### Computed minimum direct gap and formation energy of selected crystals of space group P6_3/mmc that contain selenium

Using PBEsol as implemented in VASP, the minimum direct gap and formation energy of 8 crystals of space group P6_3/mmc that contain selenium were calculated. The results are shown below. Unlike the other columns, the mean atomic mass comes from the formula alone and not from the calculations.

| crystal | minimum direct gap (eV) | formation energy (eV/atom) | mean atomic mass (u) |
|---|---|---|---|
| LaAlSe3 | 0.7 | −1.2718 | 80.56 |
| LiTaSe2 | 1.5 | −1.0525 | 86.46 |
| Cs2Se | 2.0 | −1.0492 | 114.93 |
| NaNbSe2 | 1.2 | −1.0420 | 68.46 |
| NaLiSe2 | 0.5 | −0.8120 | 46.97 |
| KLiSe2 | 0.9 | −0.7804 | 51.00 |
| RbLiSe2 | 1.1 | −0.7193 | 62.59 |
| CsLiSe2 | 1.4 | −0.6756 | 74.45 |

Among these crystals, Cs2Se has the largest minimum direct gap, at 2.0 eV, and NaLiSe2 the smallest, at 0.5 eV. Crystals with a higher mean atomic mass mostly also have a larger minimum direct gap. Not every pair follows the pattern. For LaAlSe3 and NaNbSe2, the mean atomic masses are 80.56 u and 68.46 u, so LaAlSe3 has the higher mean atomic mass, yet the minimum direct gaps are 0.7 eV and 1.2 eV, and the minimum direct gap of LaAlSe3 is the smaller one. Moving one element down its group gives the series NaLiSe2 0.5 eV, KLiSe2 0.9 eV, RbLiSe2 1.1 eV, CsLiSe2 1.4 eV, and along it the minimum direct gap grows with each step.